### The density of states near the Fermi level and Fermi velocity of crystals of space group R-3m

Here are 8 crystals of space group R-3m with their density of states near the Fermi level and Fermi velocity. None of these numbers were measured. They come from PBE+rVV10L calculations run in VASP.

| crystal | DOS within 0.2 eV of the Fermi level (states/eV per atom) | mean Fermi velocity (×10⁵ m/s) |
|---|---|---|
| AuPt | 0.60 | 6.24 |
| NbAg | 0.90 | 5.43 |
| AlAg | 0.35 | 9.58 |
| AlIr | 0.54 | 6.76 |
| ZrWN2 | 0.47 | 6.04 |
| ZrMoN2 | 0.54 | 4.80 |
| AlRu | 0.75 | 4.21 |
| AlCu | 0.33 | 9.41 |

There is a clear trend. A higher density of states near the Fermi level tends to come with a lower Fermi velocity. A few crystals may break it. Not every crystal fits. AuPt has a higher density of states near the Fermi level than ZrMoN2, 0.60 states/eV per atom against 0.54 states/eV per atom. Yet its Fermi velocity is higher, 6.24 ×10⁵ m/s against 4.80 ×10⁵ m/s. At the top for density of states near the Fermi level stands NbAg, with 0.90 states/eV per atom. At the bottom stands AlCu, with 0.33 states/eV per atom.